The table lists the band gap, surface energy, work function and mean nearest-neighbour distance of 15 films that contain sulfur. All values were calculated with PBE in the unnamed plane-wave code.

| crystal | crystal structure | film | band gap (eV) | surface energy (J/m²) | work function (eV) | mean nearest-neighbour distance (Å) |
|---|---|---|---|---|---|---|
| RuS2(001) | Pnnm | 3.6 Å | 0.00 | 0.897 | 5.331 | 2.2094 |
| CoMo2S4(001) | C2/m | 10.8 Å | 0.00 | 1.751 | 5.162 | 2.2714 |
| ZnCu2PbS4(100) | I-4 | 11.1 Å | 0.00 | 0.473 | 4.974 | 2.2902 |
| NaCr2S4(110) | P2/m | 9.0 Å | 0.00 | 0.413 | 5.026 | 2.3775 |
| NbPS(001) | Immm | 12.0 Å | 0.00 | 1.153 | 5.115 | 2.4655 |
| ReMoTe2S2(110) | Imm2 | 5.1 Å | 0.00 | 0.446 | 4.616 | 2.4828 |
| CaMn5S6(100) | C2/m | 16.6 Å | 0.00 | 0.772 | 4.513 | 2.4965 |
| TaPbS2(11-20) | P6_3/mmc | 8.4 Å | 0.00 | 1.037 | 3.961 | 2.5473 |
| NaY2ScS4(010) | C2/m | 5.8 Å | 0.00 | 0.948 | 2.681 | 2.6253 |
| MgHgS2(110) | P4/mmm | 8.1 Å | 0.00 | 0.242 | 4.902 | 2.6443 |
| KBiS2(10-10) | R-3m | 3.6 Å | 0.00 | 0.401 | 3.940 | 2.7073 |
| Zr3Te2S(10-10) | R32 | 3.7 Å | 0.00 | 0.842 | 4.102 | 2.7083 |
| CeS(110) | rock salt | 4.0 Å | 0.00 | 1.212 | 2.560 | 2.7510 |
| YbS(001) | rock salt | 8.5 Å | 0.00 | 0.551 | 2.470 | 2.7512 |
| Sn2SeS(11-20) | R-3m | 6.3 Å | 0.00 | 0.455 | 4.177 | 2.8093 |

Where the work function is larger, the mean nearest-neighbour distance is mostly smaller. Sn2SeS(11-20) has a larger work function than NaY2ScS4(010), at 4.177 eV against 2.681 eV. Yet its mean nearest-neighbour distance is larger, at 2.8093 Å against 2.6253 Å. The mean nearest-neighbour distance ranges from 2.2094 Å for RuS2(001) to 2.8093 Å for Sn2SeS(11-20).